### Films with (100) faces and their ionisation energy and band gap

The table lists the ionisation energy and band gap of 13 films with (100) faces. All values were calculated with LDA in SIESTA 5.4.2. A relaxation with r2SCAN preceded these calculations.

| crystal | crystal structure | film | ionisation energy (eV) | band gap (eV) |
|---|---|---|---|---|
| CsAg3S2(100) | C2/m | 21.9 Å | 4.2 | 0.426 |
| IrSnSe(100) | P2_1/c | 11.8 Å | 4.4 | 0.179 |
| SiC(100) | C2/m | 14.9 Å | 4.4 | 0.589 |
| Ga2InSb3(100) | I-4m2 | 8.8 Å | 4.6 | 0.508 |
| Ga3Sb2P(100) | Imm2 | 6.2 Å | 5.0 | 0.156 |
| Al2GaInN4(100) | I-4 | 11.3 Å | 5.1 | 0.481 |
| Pb4TeSeS2(100) | C2/m | 7.0 Å | 5.3 | 0.421 |
| Sr2HfSnO6(100) | I4/m | 5.7 Å | 5.4 | 2.958 |
| ZnSiN2(100) | Pna2_1 | 13.1 Å | 5.6 | 2.189 |
| Na3BiO4(100) | I-42m | 10.5 Å | 5.8 | 0.840 |
| Cd5Se2S3(100) | I-4m2 | 8.4 Å | 6.0 | 1.516 |
| MgZn4S5(100) | Imm2 | 3.8 Å | 6.5 | 3.342 |
| ZrO2(100) | C2/m | 6.3 Å | 7.7 | 4.198 |

There is a positive tendency. Where the band gap is larger, the ionisation energy is mostly higher too. Compare SiC(100) and Pb4TeSeS2(100). The band gap of SiC(100) is larger: 0.589 eV against 0.421 eV. But its ionisation energy is lower: 4.4 eV against 5.3 eV. The ionisation energy is highest for ZrO2(100), 7.7 eV, and lowest for CsAg3S2(100), 4.2 eV.